Calculations with r2SCAN in VASP 6.6.1 provide the density and mean nearest-neighbour distance of 11 crystals that contain palladium, which are set out in the table below.

```
crystal              density (g/cm³)  mean nearest-neighbour distance (Å)
NiPdGe2 (P2_1/m)                8.73                                 2.39
NiPdSi (P-62m)                  8.59                                 2.36
PdPtAs4 (P2_1/c)                9.16                                 2.45
NiPd2MoGe2 (P-4m2)              9.57                                 2.49
Ni3Cu2PdSn2 (Pn-3m)             9.80                                 2.61
Pd2As (P-62m)                  10.17                                 2.54
AgAuPd6Sn4 (P-3m1)             11.36                                 2.72
Pd3PtSi4 (R3)                   8.97                                 2.48
InPd (WC type)                 10.04                                 2.79
Pd8SiGe3 (P-6m2)               10.24                                 2.55
PdRu (WC type)                 12.13                                 2.71
```

Looking across the table, the mean nearest-neighbour distance is mostly larger where the density is higher, even if this does not hold for every pair of crystals. Pd2As runs against this tendency: its density of 10.17 g/cm³ is higher than that of Ni3Cu2PdSn2 (9.80 g/cm³), yet its mean nearest-neighbour distance, 2.54 Å, is smaller than the 2.61 Å found for Ni3Cu2PdSn2. Within this set, InPd has the largest mean nearest-neighbour distance, at 2.79 Å, whereas NiPdSi has the smallest mean nearest-neighbour distance, at 2.36 Å.

Whether all of these crystals can be prepared is not something these calculations reveal, and several of them exist so far only on paper.